The following values of density of states near the Fermi level and maximum atomic spin moment were calculated for 9 point defects in crystals that contain manganese with LDA, using CP2K. All structures were relaxed with PBEsol before these calculations.

\begin{tabular}{lrrrr}
\hline
crystal & crystal structure & defect & DOS within 0.4 eV of the Fermi level (states/eV per atom) & max. spin moment of an atom (μB) \\
\hline
MnTe & NiAs type & C interstitial, cell of 33 atoms & 0.832 & 4.0 \\
Mn3Te2Se & P-3m1 & Mn vacancy (next to 3 Se and 3 Te), cell of 23 atoms & 0.588 & 4.4 \\
MnCuSb & I-4m2 & Pb-doped, cell of 24 atoms & 0.343 & 4.2 \\
Mn2SO & R-3m & Mn vacancy, cell of 27 atoms & 0.522 & 4.2 \\
MnFeNi6 & Fm-3m & Zn-doped, cell of 32 atoms & 0.855 & 3.3 \\
Na2Mn2SbAs & P4mm & Sn-doped, cell of 24 atoms & 0.685 & 2.6 \\
MnAlGe & P4/nmm & 12.5\% Sn & 0.586 & 2.2 \\
MnO2 & rutile & O vacancy, cell of 23 atoms & 0.321 & 3.2 \\
MnNiSb & half-Heusler & 12.5\% Ge & 0.302 & 3.9 \\
\hline
\end{tabular}

- The density of states near the Fermi level and the maximum atomic spin moment show no clear relation in this table.
- At 0.855 states/eV per atom, the density of states near the Fermi level of Zn-doped MnFeNi6 is the highest in the set. That of MnNiSb with 12.5% Ge, 0.302 states/eV per atom, is the lowest.
- The Mn vacancy in Mn3Te2Se and MnAlGe with 12.5% Sn have nearly the same density of states near the Fermi level (0.588 states/eV per atom and 0.586 states/eV per atom), but their maximum atomic spin moment differs clearly: 4.4 μB against 2.2 μB.